**Computed band gaps: crystals that contain oxygen**

The table lists band gaps for 11 crystals that contain oxygen, calculated with PBE in Elk. All geometries come from an earlier relaxation with LDA. The atomic mass column is taken from the chemical formula alone.

```
crystal           structure  mean atomic mass (u)  band gap (eV)
InAuO                P4/mmm                   109          0.000
SrTiO3     cubic perovskite                    37          1.935
InAgO                P4/mmm                    80          0.000
CaTiO3     cubic perovskite                    27          1.974
CeO2                 rutile                    57          2.253
CeO2               I4_1/amd                    57          1.816
Hf2SiSnO8             I-4m2                    53          3.723
GeSnO4                 Cmmm                    43          1.280
Na3ClO                Pm-3m                    24          2.370
PbTiO3     cubic perovskite                    61          1.566
BaPbO3     cubic perovskite                    79          0.000
```

The band gap and the mean atomic mass tend to move in opposite directions: a larger band gap mostly comes with a lower mean atomic mass. Compare Hf2SiSnO8 and CaTiO3: the band gap is larger for Hf2SiSnO8 (3.723 eV, against 1.974 eV), but the mean atomic mass is higher (53 u, against 27 u).

PBE tends to give band gaps smaller than those measured.